Crystals with the rutile structure: minimum direct gaps

For 10 crystals with the rutile structure, the table reports the minimum direct gaps. These are calculated values: GPAW was used with r2SCAN throughout. The calculations use structures that had first been relaxed with PBEsol. The mean atomic mass needs no calculation. It is given by the formula of each crystal.

| crystal | minimum direct gap (eV) | mean atomic mass (u) |
|---|---|---|
| PbBr2 | 3.024 | 122.3 |
| HfO2 | 4.561 | 70.2 |
| CeO2 | 2.536 | 57.4 |
| ZrO2 | 4.159 | 41.1 |
| GeO2 | 2.209 | 34.9 |
| NiF2 | 3.362 | 32.2 |
| TiO2 | 2.248 | 26.6 |
| MgF2 | 8.042 | 20.8 |
| SiO2 | 6.441 | 20.0 |
| CO2 | 1.519 | 14.7 |

- The largest minimum direct gap in the table belongs to MgF2, at 8.042 eV. The smallest belongs to CO2, at 1.519 eV.
- The minimum direct gap does not follow the mean atomic mass in any clear way here.
- The minimum direct gap neither rises nor falls steadily along CO2 1.519 eV, SiO2 6.441 eV, GeO2 2.209 eV, even though only one element changes down a group.